This page collects calculated maximum zone-centre phonon frequency without LO shift, minimum optical phonon frequency and Young's modulus for 13 crystals of three elements. The calculations used PET-OMat-S as implemented in UPET.

```
crystal	structure	max. phonon at Γ, no LO shift (cm⁻¹)	min. optical phonon at Γ (cm⁻¹)	Young's modulus (GPa)
W4Si7Ge	Pm	418.9	128.31	369.43
In5As3P2	Cm	301.4	48.92	70.79
Ga8AuSb	C222	173.2	25.70	26.31
VSbC2	P6_3mc	617.4	52.62	102.51
MnFe2Pd3	P4/mmm	232.1	78.66	161.03
HfAlAu	half-Heusler	245.8	153.34	131.55
In3CoCu	P3m1	199.3	93.37	99.67
CoCuGe2	Pnnm	305.8	62.89	107.51
Co3NiCu	Imm2	259.7	113.63	219.31
MnFe6Co	P4/mmm	313.0	169.15	216.65
NaCuS	P4/nmm	260.6	78.65	66.26
Ga5InAs6	P3m1	258.0	32.80	84.88
InFePd6	P4/mmm	206.0	92.79	136.20
```

The Young's modulus mostly follows the minimum optical phonon frequency. A crystal whose minimum optical phonon frequency is higher usually also has a higher Young's modulus. An exception appears with HfAlAu, whose minimum optical phonon frequency of 153.34 cm⁻¹ exceeds that of MnFe2Pd3 (78.66 cm⁻¹). Its Young's modulus, 131.55 GPa, is nevertheless lower than that of MnFe2Pd3, 161.03 GPa. The Young's modulus is highest for W4Si7Ge and lowest for Ga8AuSb, with values of 369.43 GPa and 26.31 GPa.